Below are the mean nearest-neighbour distance and elastic constant C11 of 6 crystals that contain gallium. All values come from PBE calculations run in GPAW.

```
crystal           mean nearest-neighbour distance (Å)  C11 (GPa)
GaB2P3 (P3m1)                                   2.035     215.19
MnGaFePt (F-43m)                                2.593     209.37
Ti2GaAs3 (P-6m2)                                2.645      91.27
ScGa (CsCl type)                                2.906      90.50
Cs2KGaF6 (Fm-3m)                                2.283      62.45
NaGa3 (Fm-3m)                                   2.966      35.91
```

As a rule, the elastic constant C11 falls as the mean nearest-neighbour distance rises, although individual crystals deviate. One exception is Ti2GaAs3 compared with Cs2KGaF6. Its mean nearest-neighbour distance of 2.645 Å exceeds the 2.283 Å of Cs2KGaF6, while its elastic constant C11 of 91.27 GPa is higher than the 62.45 GPa of Cs2KGaF6.